### Crystals that contain tantalum: density, mean nearest-neighbour distance and formation energy

Here we consider 11 crystals that contain tantalum and report their density, mean nearest-neighbour distance and formation energy, which were calculated at the MACE-MPA-0 level with MACE 0.3.16.

| crystal | density (g/cm³) | mean nearest-neighbour distance (Å) | formation energy (eV/atom) |
|---|---|---|---|
| Ca2ZrTaO6 (P4/mmm) | 5.45 | 2.19 | -3.07 |
| Ca2LaTaO6 (I4/m) | 5.55 | 2.14 | -3.16 |
| TaSbO5 (Pmmm) | 6.36 | 1.96 | -2.18 |
| TaNbSb2O10 (P1) | 6.53 | 1.94 | -2.15 |
| TaNb3Sb4 (Pmm2) | 9.13 | 2.81 | -0.08 |
| TiTaNbCo9 (P4mm) | 9.81 | 2.56 | -0.22 |
| ZrTaC2 (Fd-3m) | 10.23 | 2.27 | -0.83 |
| Zr2Hf2TaNbN6 (Amm2) | 10.63 | 2.23 | -1.51 |
| TiTaRu4 (F-43m) | 11.37 | 2.68 | -0.11 |
| Ta3CN2 (R32) | 14.46 | 2.23 | -0.78 |
| TaW (CsCl type) | 17.73 | 2.81 | -0.11 |

A larger mean nearest-neighbour distance generally goes along with a higher formation energy in this set. Not every pair follows this pattern. Although Ca2ZrTaO6 has a larger mean nearest-neighbour distance than TaNbSb2O10, 2.19 Å versus 1.94 Å, its formation energy of -3.07 eV/atom is lower than that of TaNbSb2O10, which is -2.15 eV/atom.